Films that contain aluminium: electron affinity, minimum direct gap and ionisation energy

Listed below are 12 films that contain aluminium. For each, the electron affinity, minimum direct gap and ionisation energy were obtained by calculation with PBEsol in VASP.

```
crystal	crystal structure	film	electron affinity (eV)	minimum direct gap (eV)	ionisation energy (eV)
Al4PN3(11-20)	P3m1	8.2 Å	3.548	0.95	4.5
AlIn4AsP4(11-20)	R3m	4.1 Å	3.699	1.96	5.5
Al2GaAs2P(100)	Imm2	4.0 Å	3.745	1.90	5.6
Al2GaSbAs2(11-20)	P3m1	4.1 Å	3.758	1.70	5.3
GaAlP2(010)	Pmc2_1	20.0 Å	3.897	1.52	5.4
Zn7Al7As2P5S7(11-20)	–	13 Å, As at the surface	4.090	1.99	5.8
AlIn2Sb2As(010)	Imm2	19.9 Å	4.244	0.35	4.6
AlIn3As2P2(010)	Cm	10.4 Å	4.265	1.12	5.1
Al2InP3(11-20)	P3m1	7.9 Å	4.280	1.51	5.6
AlGa4P2N3(11-20)	R3m	5.1 Å	4.318	0.88	5.2
InAlN2(11-20)	P3m1	9.9 Å	4.325	1.03	5.4
AlGa5P6(010)	Cm	17.3 Å	4.426	1.46	5.4
```

The highest ionisation energy in the table belongs to Zn7Al7As2P5S7(11-20), with 5.8 eV, and the lowest to Al4PN3(11-20), with 4.5 eV. A higher ionisation energy goes, as a rule, with a larger minimum direct gap. A counterexample is provided by Al2InP3(11-20) and Al2GaSbAs2(11-20). The ionisation energy is 5.6 eV for Al2InP3(11-20) and 5.3 eV for Al2GaSbAs2(11-20), so that of Al2InP3(11-20) is higher. The minimum direct gap is 1.51 eV for Al2InP3(11-20) and 1.70 eV for Al2GaSbAs2(11-20), so that of Al2InP3(11-20) is smaller.